## Results for sheets that contain sulfur (electron affinity, effective electron mass and effective hole mass)

What follows are calculated electron affinity, effective electron mass and effective hole mass for 8 sheets that contain sulfur. I did the calculations in VASP at the r2SCAN level. The atomic positions and cells were taken from a prior PBE+D3(BJ) relaxation.

| crystal | form | electron affinity (eV) | electron mass (mₑ) | hole mass (mₑ) |
|---|---|---|---|---|
| WTeS | single layer | 3.466 | 0.589 | 1.82 |
| WS2 | 2 layers | 3.934 | 0.595 | 0.84 |
| MoS2 | 4 layers | 4.386 | 0.634 | 0.67 |
| PtS2 | 5 layers | 4.990 | 0.368 | 1.24 |
| HfSeS | single layer | 5.010 | 0.385 | 0.22 |
| HfS2 | 2 layers | 5.169 | 0.446 | 0.28 |
| SnSeS | 2 layers | 5.272 | 0.345 | 0.44 |
| HfSn2S6 | 2 layers | 5.619 | 0.623 | 0.41 |

I see a general trend: a larger electron affinity usually comes with a smaller effective hole mass. I'd point out SnSeS and HfSeS as a counterexample. SnSeS has an electron affinity of 5.272 eV and HfSeS one of 5.010 eV, while their effective hole masses are 0.44 mₑ and 0.22 mₑ, so the effective hole mass of SnSeS is larger. Although PtS2 and HfSeS are about level in electron affinity, at 4.990 eV and 5.010 eV, they are well apart in effective hole mass, at 1.24 mₑ and 0.22 mₑ. The 3 crystals that contain hafnium have a mean electron affinity of 5.266 eV. For the others it is 4.410 eV. Of all the crystals here, HfSn2S6 has the largest electron affinity, 5.619 eV, and WTeS the smallest electron affinity, 3.466 eV.